Computed Poisson's ratio, Young's modulus, net spin moment per atom and transverse speed of sound in crystals that contain europium

The table below lists the Poisson's ratio, Young's modulus, net spin moment per atom and transverse speed of sound of 8 crystals that contain europium. I calculated all values with PBE in VASP 6.6.1.

```
crystal           Poisson's ratio  Young's modulus (GPa)  net moment per atom (μB)  transverse speed of sound (km/s)
EuO (rock salt)            0.2336                  157.4                     3.473                             2.719
BaEu3O4 (Pm-3m)            0.2490                  135.0                     2.619                             2.649
Ba3EuO4 (Pm-3m)            0.2687                  109.1                     0.874                             2.598
EuS (rock salt)            0.2001                   95.5                     3.484                             2.546
Eu3CdO4 (Pm-3m)            0.2826                  125.6                     2.570                             2.443
EuSe (rock salt)           0.2079                   78.1                     3.492                             2.186
Eu3GaO (Pm-3m)             0.2730                   68.3                     4.227                             1.903
EuTe (rock salt)           0.2207                   57.7                     3.495                             1.879
```

A higher Young's modulus tends to come with a higher transverse speed of sound here, although the pattern is not strict. Not every pair fits. The transverse speed of sound of Eu3CdO4 is lower than that of Ba3EuO4 (2.443 km/s against 2.598 km/s), although the Young's modulus of Eu3CdO4 is higher (125.6 GPa against 109.1 GPa). The Young's modulus ranges from 57.7 GPa for EuTe up to 157.4 GPa for EuO.